### Calculated volume per atom and minimum direct gap of crystals that contain tin

The table lists the volume per atom and minimum direct gap of 12 crystals that contain tin, calculated with r2SCAN+D3(BJ) in VASP 6.6.1. The mean atomic mass is not a calculated result but follows directly from the formula.

```
crystal                     volume per atom (Å³)  mean atomic mass (u)  minimum direct gap (eV)
SnSiO4 (Cmmm)                                9.8                  35.1                      3.1
Ge3SnO8 (Cmmm)                              10.0                  38.7                      2.0
SnO2 (CdI2 type)                            13.3                  50.2                      2.6
ZnSnO2 (Pm)                                 14.7                  54.0                      0.8
BaSnF4 (P4/nmm)                             16.8                  55.3                      3.9
SnS2 (CdI2 type)                            22.9                  60.9                      2.3
RbSnCl3 (cubic perovskite)                  33.1                  62.1                      0.8
SnC (P6_3/mmc)                              22.8                  65.4                      1.3
TiSn2Se3S3 (R3)                             23.7                  68.7                      0.8
SnPbS4 (P3m1)                               23.7                  75.7                      1.0
GeSnSe4 (P2/m)                              24.6                  84.5                      0.5
GeSn3Se8 (P2/m)                             25.5                  88.4                      0.6
```

In terms of minimum direct gap, BaSnF4 comes top with 3.9 eV and GeSnSe4 bottom with 0.5 eV. Where the minimum direct gap is larger, the mean atomic mass is usually lower, although the relation is not strict. Compare BaSnF4 and Ge3SnO8: the minimum direct gap is larger for BaSnF4 (3.9 eV as opposed to 2.0 eV), yet the mean atomic mass of BaSnF4 is higher, at 55.3 u against 38.7 u.